The table lists the formation energy, minimum optical phonon frequency and maximum zone-centre phonon frequency without LO shift of 16 crystals of two elements, calculated with PET-OMAD-S in UPET 0.3.1.

| crystal | structure | formation energy (eV/atom) | min. optical phonon at Γ (cm⁻¹) | max. phonon at Γ, no LO shift (cm⁻¹) |
|---|---|---|---|---|
| Ag4Au | R-3m | -0.02 | 42 | 171.79 |
| Zr2Cu | I4/mmm | -0.14 | 124 | 200.03 |
| Ta3Ge5 | P4/mmm | 0.13 | -52 | 206.40 |
| Mg3In2 | R-3m | -0.04 | 75 | 216.90 |
| GeSn | Pmma | 0.05 | 47 | 233.19 |
| TaAs | I4_1md | -0.60 | 121 | 263.70 |
| TaSi2 | I4/mmm | -0.49 | 263 | 334.11 |
| YSi | Cmcm | -0.93 | 148 | 350.34 |
| SrAl4 | I4/mmm | -0.21 | 65 | 361.06 |
| PdSi | Pnma | -0.63 | 93 | 381.73 |
| Ru3Si2 | P-3m1 | -0.36 | 116 | 386.15 |
| WSi2 | I4/mmm | -0.44 | 258 | 425.45 |
| ReSi | P2_13 | -0.35 | 101 | 445.62 |
| Si5Sn | P3m1 | 0.10 | 58 | 473.63 |
| W4N3 | I4/mmm | -0.12 | -191 | 638.67 |
| GaN | wurtzite | -0.61 | 133 | 673.64 |

- The formation energy tends to fall as the minimum optical phonon frequency rises.
- Compare Zr2Cu with PdSi: the minimum optical phonon frequency is 124 cm⁻¹ and 93 cm⁻¹, so Zr2Cu has the higher minimum optical phonon frequency. The formation energy of Zr2Cu (-0.14 eV/atom) is nevertheless higher than that of PdSi (-0.63 eV/atom).
- Si5Sn and W4N3 deviate too: the higher minimum optical phonon frequency belongs to Si5Sn (58 cm⁻¹, against -191 cm⁻¹ for W4N3), but so does the higher formation energy (0.10 eV/atom, against -0.12 eV/atom).

Convention: a minus sign on a phonon frequency marks it as imaginary. Any such value means that the structure, as given, is not stable.